For each of 6 films with (100) faces that contain oxygen, we calculated the ionisation energy, electron affinity and band gap with optB86b-vdW, using VASP 6.6.1, and the results are collected in the table below. Keep in mind that a different method, PBE, was used to relax the crystal structures before these calculations were done.

| crystal | crystal structure | film | ionisation energy (eV) | electron affinity (eV) | band gap (eV) |
|---|---|---|---|---|---|
| ZrGeO4(100) | I-4m2 | 7.7 Å | 6.85 | 4.21 | 2.6 |
| TiSiO4(100) | Pmn2_1 | 8.5 Å | 6.44 | 4.31 | 2.1 |
| TiO2(100) | rutile | 4.6 Å | 8.15 | 4.99 | 3.2 |
| SiO2(100) | P4_12_12 | 12.7 Å | 7.38 | 5.20 | 2.2 |
| SiGeO4(100) | P2_1 | 13.2 Å | 7.08 | 6.01 | 1.1 |
| HfGeO4(100) | Cmmm | 6.6 Å | 8.24 | 6.70 | 1.5 |

- If you sort the table by electron affinity, you will find that a larger electron affinity generally means a smaller band gap.
- Not every pair follows this pattern. Compare TiO2(100) and ZrGeO4(100): TiO2(100) has the larger electron affinity, 4.99 eV to 4.21 eV, and still its band gap, 3.2 eV, is larger than the 2.6 eV of ZrGeO4(100).
- The band gap is largest for TiO2(100) (3.2 eV) and smallest for SiGeO4(100) (1.1 eV).
- Taking the mean band gap of the 3 crystals that contain germanium gives 1.7 eV, and the same mean for all the others gives 2.5 eV.